The table below lists the phonon-limited resistivity at 300 K, density, electron mean free path at 300 K and lattice parameter a of 18 crystals of space group Pm-3n, all calculated with r2SCAN in the unnamed plane-wave code.

| crystal | resistivity from phonons at 300 K (μΩ cm) | density (g/cm³) | electron mean free path at 300 K (nm) | a (Å) |
|---|---|---|---|---|
| Ta3Ir | 17.4 | 17.98 | 12 | 5.14 |
| V3Ir | 16.3 | 10.65 | 9 | 4.76 |
| Ta3Rh | 21.7 | 15.81 | 9 | 5.14 |
| Mo3Si | 13.2 | 9.00 | 8 | 4.88 |
| AlMo3 | 21.6 | 8.64 | 7 | 4.95 |
| V3Co | 22.4 | 7.15 | 7 | 4.62 |
| Mo | 20.6 | 10.03 | 6 | 5.03 |
| Mo3Sn | 17.8 | 10.22 | 6 | 5.09 |
| Nb3Ir | 30.0 | 11.45 | 5 | 5.15 |
| Nb3Rh | 31.3 | 9.29 | 5 | 5.15 |
| Nb3Os | 24.7 | 11.43 | 5 | 5.15 |
| Ta | 82.6 | 16.25 | 3 | 5.29 |
| Ti3Cu | 53.3 | 5.60 | 2 | 4.97 |
| Ta3Pd | 95.5 | 15.65 | 2 | 5.17 |
| V3Ni | 105.3 | 7.05 | 2 | 4.64 |
| NiMo3 | 57.2 | 10.05 | 2 | 4.86 |
| Ti3Pt | 91.2 | 8.88 | 2 | 5.02 |
| Ti3Pd | 82.3 | 6.48 | 2 | 5.04 |

There is a general tendency in the table for the lattice parameter a to increase as the density increases. You can see an exception in V3Ir and Ti3Pd: V3Ir has the higher density of the two, 10.65 g/cm³ compared with 6.48 g/cm³, and still its lattice parameter a (4.76 Å) is smaller than that of Ti3Pd (5.04 Å).

You will find one more exception when you look at NiMo3 and Ti3Pt: the density of NiMo3 is higher, 10.05 g/cm³ against 8.88 g/cm³, while its lattice parameter a is still smaller, 4.86 Å compared with 5.02 Å. The series V3Ir 10.65 g/cm³, Nb3Ir 11.45 g/cm³, Ta3Ir 17.98 g/cm³ shows what happens when one element moves down its group: the density rises with every step.